### Crystals that contain oxygen: band gaps

For 10 crystals that contain oxygen, band gaps were calculated with LDA, using GPAW. The results are tabulated below. These calculations start from structures relaxed with PBEsol. Mean atomic mass is not a calculated result. It follows from the formula.

| crystal | band gap (eV) | mean atomic mass (u) |
|---|---|---|
| BaTi2PbO6 (P4/mmm) | 1.8 | 54 |
| ZrSiO4 (I-4m2) | 3.1 | 31 |
| TiFe2BiO6 (R3) | 0.0 | 46 |
| Nb2B2SO7 (Cm) | 1.0 | 29 |
| MgSiO3 (Cm) | 1.5 | 20 |
| CoPdO2 (R-3m) | 0.0 | 49 |
| Li2AlGaO4 (Pmn2_1) | 3.8 | 22 |
| SrHfO3 (I4/mcm) | 4.0 | 63 |
| AlFe2BiO6 (R3) | 0.2 | 44 |
| Ti3GeO8 (P3m1) | 3.4 | 29 |

Within these crystals, mean atomic mass says little about band gap.